## Mean nearest-neighbour distance, density of states near the Fermi level, density and formation energy across crystals of space group I4/mmm

Below are 15 crystals of space group I4/mmm. The mean nearest-neighbour distance, density of states near the Fermi level, density and formation energy shown for them are HSE06 results from the unnamed code.

| crystal | mean nearest-neighbour distance (Å) | DOS within 0.2 eV of the Fermi level (states/eV per atom) | density (g/cm³) | formation energy (eV/atom) |
|---|---|---|---|---|
| NbAl5Ni2 | 2.482 | 0.18 | 5.189 | −0.6014 |
| Ti3VC4 | 2.117 | 0.22 | 5.242 | −0.9100 |
| La2PO2 | 2.570 | 0.21 | 5.435 | −2.6676 |
| TaAl3 | 2.712 | 0.11 | 6.934 | −0.3984 |
| V7Ru | 2.528 | 0.80 | 7.344 | −0.2430 |
| V3Ni2 | 2.491 | 0.63 | 7.602 | −0.1068 |
| Zn2AlCu5 | 2.587 | 0.22 | 7.741 | −0.1466 |
| Hf2TiC3 | 2.214 | 0.09 | 10.396 | −0.9845 |
| HfMo3N4 | 2.146 | 0.48 | 10.537 | −0.4263 |
| AlPd7 | 2.717 | 0.75 | 10.893 | −0.4224 |
| Hf2TaC3 | 2.250 | 0.17 | 13.323 | −0.9792 |
| Pd3Pt | 2.743 | 1.28 | 14.317 | −0.0147 |
| LiAu8 | 2.847 | 0.24 | 17.093 | −0.1500 |
| CuPt8 | 2.707 | 0.69 | 20.251 | −0.0904 |
| AlIr7 | 2.686 | 0.53 | 20.416 | −0.2424 |

- Pd3Pt has the highest formation energy here, −0.0147 eV/atom. La2PO2 has the lowest, −2.6676 eV/atom.
- The formation energy and the density of states near the Fermi level tend to move together. A higher formation energy usually comes with a higher density of states near the Fermi level. There can be exceptions.
- Compare Zn2AlCu5 with AlPd7. The formation energy is −0.1466 eV/atom for Zn2AlCu5 and −0.4224 eV/atom for AlPd7. The density of states near the Fermi level is 0.22 states/eV per atom for Zn2AlCu5 and 0.75 states/eV per atom for AlPd7. So here the trend breaks, since the density of states near the Fermi level of Zn2AlCu5 is lower.